I used SevenNet 0.13.0 with SevenNet-0 to calculate the volume per atom, transverse speed of sound, Poisson's ratio and longitudinal speed of sound for 12 crystals of space group Cm that contain oxygen. The table gives the values I obtained. Calculations like these do not show whether all of these crystals can actually be made, and some of them exist only on paper.

| crystal | volume per atom (Å³) | transverse speed of sound (km/s) | Poisson's ratio | longitudinal speed of sound (km/s) |
|---|---|---|---|---|
| MgCo3O4 | 12.294 | 2.4 | 0.397 | 5.69 |
| TaVCdO6 | 13.115 | 2.5 | 0.326 | 4.95 |
| Mg3Zn3Cd2O8 | 13.427 | 2.6 | 0.369 | 5.65 |
| Zn3In2GeO8 | 12.284 | 2.8 | 0.353 | 5.86 |
| Nb3SbO10 | 14.835 | 2.5 | 0.358 | 5.33 |
| Ag2HgSiTe2SeO | 26.805 | 1.1 | 0.373 | 2.42 |
| MgZn2Cd2O5 | 14.055 | 2.4 | 0.372 | 5.25 |
| MgGeO3 | 11.272 | 3.3 | 0.292 | 6.00 |
| La2TaSbO8 | 14.044 | 2.9 | 0.289 | 5.39 |
| K3TaNb2O9 | 13.474 | 2.3 | 0.395 | 5.47 |
| Mg2SiGeO6 | 10.857 | 4.2 | 0.245 | 7.15 |
| V3MoO8 | 12.692 | 2.8 | 0.377 | 6.21 |

As far as I can see, the volume per atom tends to be smaller where the longitudinal speed of sound is higher, with some exceptions. For La2TaSbO8 and TaVCdO6, the relation is reversed. The longitudinal speed of sound of La2TaSbO8 is higher (5.39 km/s against 4.95 km/s), but its volume per atom is larger (14.044 Å³ against 13.115 Å³).